The table below lists the mean nearest-neighbour distance and surface energy of 6 films that contain aluminium, all calculated with EAM in LAMMPS.

```json
[
  {"crystal": "Al3Ag(001)", "crystal structure": "C2/m", "film": "5.0 Å", "mean nearest-neighbour distance (Å)": 2.63, "surface energy (J/m²)": 1.07},
  {"crystal": "AlAg8(100)", "crystal structure": "I4/mmm", "film": "8.5 Å", "mean nearest-neighbour distance (Å)": 2.82, "surface energy (J/m²)": 1.09},
  {"crystal": "Al6Ag(11-20)", "crystal structure": "R-3", "film": "7.5 Å", "mean nearest-neighbour distance (Å)": 2.75, "surface energy (J/m²)": 1.10},
  {"crystal": "Al2Cu(100)", "crystal structure": "I4/mcm", "film": "15.2 Å", "mean nearest-neighbour distance (Å)": 2.51, "surface energy (J/m²)": 1.31},
  {"crystal": "Al7Co(010)", "crystal structure": "C2/m", "film": "7.1 Å", "mean nearest-neighbour distance (Å)": 2.61, "surface energy (J/m²)": 1.39},
  {"crystal": "AlNiCu2(11-20)", "crystal structure": "P3m1", "film": "6.7 Å", "mean nearest-neighbour distance (Å)": 2.52, "surface energy (J/m²)": 1.57}
]
```

The largest mean nearest-neighbour distance in the table belongs to AlAg8(100) (2.82 Å), the smallest mean nearest-neighbour distance to Al2Cu(100) (2.51 Å). There is a rough trend that the surface energy is lower where the mean nearest-neighbour distance is larger. AlAg8(100) and Al3Ag(001) go the other way. Although the mean nearest-neighbour distance of AlAg8(100) (2.82 Å) is larger than that of Al3Ag(001) (2.63 Å), the surface energy of AlAg8(100) (1.09 J/m²) is higher than that of Al3Ag(001) (1.07 J/m²).